The table below lists density of states near the Fermi level, maximum atomic spin moment and change in volume per atom for 7 point defects in crystals that contain tin, calculated with PBEsol in the unnamed plane-wave code.

```
crystal  crystal structure                                         defect  DOS within 0.4 eV of the Fermi level (states/eV per atom)  max. spin moment of an atom (μB)  change in volume (%)
MnPtSn        half-Heusler                                       12.5% Ir                                                      0.620                               3.6                 −0.26
Cu3Sn             P6_3/mmc                                       5.56% Mn                                                      0.320                               3.3                  0.58
MnCo2Sn            Heusler                     Fe-doped, cell of 32 atoms                                                      0.523                               3.1                 −0.13
Sn                 diamond                                       12.5% Fe                                                      0.665                               2.5                 −8.06
Fe3Sn             P6_3/mmc                     Al-doped, cell of 24 atoms                                                      0.751                               2.2                 −2.09
Mn3Sn             P6_3/mmc                     Sb-doped, cell of 24 atoms                                                      1.034                               1.6                 −0.21
Co2AuSn               Pmmm  25% In, +1% biaxial strain in the (100) plane                                                      1.135                               0.3                  0.91
```

The highest density of states near the Fermi level in the table belongs to Co2AuSn with 25% In (1.135 states/eV per atom), the lowest to Cu3Sn with 5.56% Mn (0.320 states/eV per atom). Sorting by density of states near the Fermi level roughly reverses the order by maximum atomic spin moment, with a higher density of states near the Fermi level usually meaning a smaller maximum atomic spin moment. Compare MnPtSn with 12.5% Ir with Cu3Sn with 5.56% Mn: density of states near the Fermi level 0.620 states/eV per atom against 0.320 states/eV per atom, so MnPtSn with 12.5% Ir has the higher density of states near the Fermi level. Its maximum atomic spin moment, 3.6 μB, is still larger than the 3.3 μB of Cu3Sn with 5.56% Mn.